Calculated net spin moment per atom and formation energy for crystals of space group P6_3/mmc

I calculated the net spin moment per atom and formation energy of 15 crystals of space group P6_3/mmc with PBE+U. The program used was VASP. The results are collected in the table. Unlike the other values, the mean atomic mass is not a result of the calculations. It is taken from the formula.

| crystal | net moment per atom (μB) | formation energy (eV/atom) | mean atomic mass (u) |
|---|---|---|---|
| Rb3Mg2NiF9 | 0.13 | −3.233 | 36 |
| Cs2KCr2F9 | 0.00 | −3.102 | 41 |
| Cs3MgFe2F9 | 0.00 | −3.003 | 47 |
| Rb3MgNi2F9 | 0.27 | −2.944 | 38 |
| Cs3Zn2FeF9 | 0.27 | −2.782 | 50 |
| Ba3VCr2O9 | 0.33 | −2.719 | 47 |
| Mg4InFeO7 | 0.39 | −2.557 | 29 |
| Sr3Mn2MoO9 | 0.53 | −2.553 | 41 |
| Mn4InFeO7 | 0.00 | −1.907 | 39 |
| Cs2MnSn3O9 | 0.00 | −1.898 | 55 |
| MnAlCu2O5 | 0.22 | −1.803 | 32 |
| InFeCo4O7 | 0.00 | −1.491 | 40 |
| CaEu2Al3Ge3 | 0.00 | −0.490 | 71 |
| Ba2Eu2Al5 | 1.68 | −0.246 | 79 |
| Eu9PdW4 | 5.03 | 0.367 | 158 |

There is no obvious pattern linking the formation energy to the net spin moment per atom in these data. I split the table into two groups. The 3 crystals that contain europium have a mean net spin moment per atom of 2.24 μB. For the rest, the mean is 0.18 μB.